The table below lists the maximum atomic spin moment and gap between filled and empty levels of 12 point defects in crystals that contain oxygen. All values were calculated with PBEsol in the unnamed plane-wave code.

```
crystal,crystal structure,defect,max. spin moment of an atom (μB),gap between filled and empty levels (eV)
Mg2SiO4,spinel,"Mg vacancy, cell of 55 atoms",0.17,0.000
MgCdSiSnO6,R3,"Mg vacancy, cell of 69 atoms",0.09,0.000
SiGeO4,C2,"Ga-doped, cell of 36 atoms",0.16,0.000
Hf3SiO8,Immm,"Sb-doped, cell of 48 atoms",0.12,0.000
MgZnO2,Pmn2_1,"Ag-doped, cell of 32 atoms",0.28,0.000
BeO,wurtzite,"far pair of P dopants, cell of 32 atoms",0.15,0.023
TaInO4,P2/c,3.12% H,0.12,0.085
GeSnO4,Pc,"Al-doped, cell of 24 atoms",0.24,0.159
ScGaSiGeO7,P1,"B-doped, cell of 44 atoms",0.33,0.233
BaNiO2,Cmcm,"Fe-doped, cell of 32 atoms",1.80,0.316
SrSnO3,Imma,2.78% P,0.44,0.466
Y2O3,Ia-3,"P-doped, cell of 40 atoms",0.30,0.594
```

- The smallest maximum atomic spin moment in this set, 0.09 μB, belongs to the Mg vacancy in MgCdSiSnO6, and the largest maximum atomic spin moment, 1.80 μB, belongs to Fe-doped BaNiO2.
- When the crystals are compared in pairs, the one with the larger gap between filled and empty levels usually also has the larger maximum atomic spin moment.
- The trend does not hold everywhere. Compared with Ag-doped MgZnO2, TaInO4 with 3.12% H has a larger gap between filled and empty levels (0.085 eV against 0.000 eV), but its maximum atomic spin moment is smaller (0.12 μB against 0.28 μB).
- Another exception is seen when BeO (far pair of P dopants) is compared with the Mg vacancy in Mg2SiO4. Although the gap between filled and empty levels of BeO (far pair of P dopants) is larger (0.023 eV versus 0.000 eV), the maximum atomic spin moment of BeO (far pair of P dopants) is smaller, with 0.15 μB against 0.17 μB.